### Crystals of space group Fd-3m: mean nearest-neighbour distance and formation energy

Below are the mean nearest-neighbour distance and formation energy for 10 crystals of space group Fd-3m, calculated with PBEsol as implemented in VASP.

<table>
<tr><th>crystal</th><th>mean nearest-neighbour distance (Å)</th><th>formation energy (eV/atom)</th></tr>
<tr><td>AlH3</td><td>1.720</td><td>-0.0241</td></tr>
<tr><td>Cd2As2O7</td><td>1.943</td><td>-1.2477</td></tr>
<tr><td>Ta2Mn2O7</td><td>2.028</td><td>-2.2532</td></tr>
<tr><td>CsOs2O6</td><td>2.052</td><td>-1.2812</td></tr>
<tr><td>AgSbO3</td><td>2.097</td><td>-1.0558</td></tr>
<tr><td>La2Zr2O7</td><td>2.159</td><td>-3.6179</td></tr>
<tr><td>Ni3S4</td><td>2.180</td><td>-0.4753</td></tr>
<tr><td>Al3S4</td><td>2.330</td><td>-0.9688</td></tr>
<tr><td>TiS2</td><td>2.405</td><td>-1.3354</td></tr>
<tr><td>CdAg</td><td>2.871</td><td>-0.0348</td></tr>
</table>

In this table the mean nearest-neighbour distance and the formation energy show no clear relation to each other. Of all the entries, AlH3 shows the highest formation energy (-0.0241 eV/atom) and La2Zr2O7 the lowest (-3.6179 eV/atom). Splitting the table, the 5 crystals that contain oxygen come to a mean formation energy of -1.8912 eV/atom, and the others to -0.5677 eV/atom.